### Band gaps calculated for crystals of space group P3m1

The table lists the band gaps of 9 crystals of space group P3m1, calculated with HSEsol in VASP. The structures used here had been relaxed with PBE in a previous step. The mean atomic mass is derived from the composition and does not depend on the calculations.

\begin{tabular}{lrr}
\hline
crystal & band gap (eV) & mean atomic mass (u) \\
\hline
ZnHg2Te2S & 0.0 & 125.64 \\
Ga2SbAs & 0.0 & 84.03 \\
GaInAsP & 0.4 & 72.61 \\
Al2GaSbAs2 & 0.6 & 65.88 \\
ZnCdHgTe3 & 0.6 & 126.86 \\
Al2AsP & 2.4 & 39.96 \\
Mg6Te5Se & 2.7 & 71.90 \\
MgSiN2 & 2.7 & 20.10 \\
MgZnSeS & 2.9 & 50.18 \\
\hline
\end{tabular}

In general, the mean atomic mass is lower where the band gap is larger. The tendency fails for ZnCdHgTe3 and Ga2SbAs. Although ZnCdHgTe3 has the larger band gap, 0.6 eV against 0.0 eV, its mean atomic mass of 126.86 u is higher than the 84.03 u of Ga2SbAs. Averaged over the 3 crystals that contain magnesium, the band gap is 2.8 eV, compared with 0.7 eV for the rest.